### Films that contain oxygen compared by electron affinity and band gap

For 6 films that contain oxygen, the following table gives the electron affinity and band gap. All values were calculated with revTPSS, using VASP 6.6.1. The calculations use structures that had previously been relaxed with PBE.

| crystal | crystal structure | film | electron affinity (eV) | band gap (eV) |
|---|---|---|---|---|
| MgCO3(110) | Pnma | 4.7 Å | 2.399 | 4.4 |
| ZrO2(100) | P4_2/nmc | 9.1 Å | 2.026 | 3.0 |
| HfGeO4(100) | Cmmm | 9.8 Å | 7.022 | 0.7 |
| GeSnO4(100) | Cmmm | 13.1 Å | 7.242 | 0.8 |
| Ta2O5(010) | Pmmn | 6.6 Å | 3.662 | 2.0 |
| TiGe2O6(001) | C2 | 17.6 Å | 4.017 | 4.2 |

No crystal in the table exceeds MgCO3(110) in band gap, which reaches 4.4 eV there, and none falls below HfGeO4(100), at 0.7 eV. There is a tendency for electron affinity and band gap to run in opposite directions: a larger electron affinity generally comes with a smaller band gap. The tendency has exceptions. One is MgCO3(110), which has a larger electron affinity than ZrO2(100) (2.399 eV against 2.026 eV) but a band gap of 4.4 eV, larger than the 3.0 eV of ZrO2(100).